For 8 crystals of space group Ima2 that contain selenium, the density and volume per atom were calculated in UPET 0.3.1 with PET-OMAD-S, and the table collects the results. The mean atomic mass was not a calculated result but followed from the formula.

```
crystal   density (g/cm³)  mean atomic mass (u)  volume per atom (Å³)
TeSeO4              4.848                    45                15.447
GaInTeSe            6.082                    98                26.696
CdHgSeS             6.596                   106                26.689
InTlTeSe            7.400                   131                29.496
GeSnSeS3            4.661                    61                21.760
ZnBeTeSe            5.252                    70                22.206
NbAg3Se4            6.171                    92                24.635
Zn2SeS              4.838                    60                20.747
```

The volume per atom ranged from 15.447 Å³ for TeSeO4 to 29.496 Å³ for InTlTeSe. On the whole, the mean atomic mass rose with the volume per atom, though not in every case. A counterexample was GaInTeSe compared with CdHgSeS. Its volume per atom of 26.696 Å³ exceeded the 26.689 Å³ of CdHgSeS, but its mean atomic mass of 98 u was lower than the 106 u of CdHgSeS. Calculations of this kind do not tell whether every crystal here can be made. Some of them exist only on paper.